## Crystals that contain lead and their calculated formation energy and minimum direct gap

Listed below are the formation energy and minimum direct gap of 12 crystals that contain lead. The numbers come from calculations with PBE as the method and VASP as the code.

```
crystal      structure  formation energy (eV/atom)  minimum direct gap (eV)
CaAl4PbS8         P422                       -1.17                      3.3
CaZr2PbO6         Pmm2                       -2.86                      3.3
SrZr2PbO6       P4/mmm                       -2.87                      3.1
PbZrO3            Pnma                       -2.50                      2.7
TaPb2BiO6          R-3                       -1.76                      2.0
ZnSn2PbO4         I4mm                       -1.25                      1.7
CdPbS2          Pmn2_1                       -0.51                      1.6
Zn3PbTeSe2S         Pm                       -0.51                      1.2
Zn2Pb2Te3Se        R3m                       -0.36                      1.2
Si2PbN4             Pm                       -0.12                      0.8
Pb4Te2SeS         P2/m                       -0.47                      0.6
SnPb6Se7        I4/mmm                       -0.55                      0.2
```

The formation energy and the minimum direct gap move mostly in opposite directions: a higher formation energy usually goes with a smaller minimum direct gap. The tendency does not hold for Zn2Pb2Te3Se compared with SnPb6Se7. With -0.36 eV/atom its formation energy is higher than the -0.55 eV/atom of SnPb6Se7, while its minimum direct gap of 1.2 eV is larger than 0.2 eV. For the 3 crystals that contain zirconium, the minimum direct gap averages 3.0 eV. The others average 1.4 eV.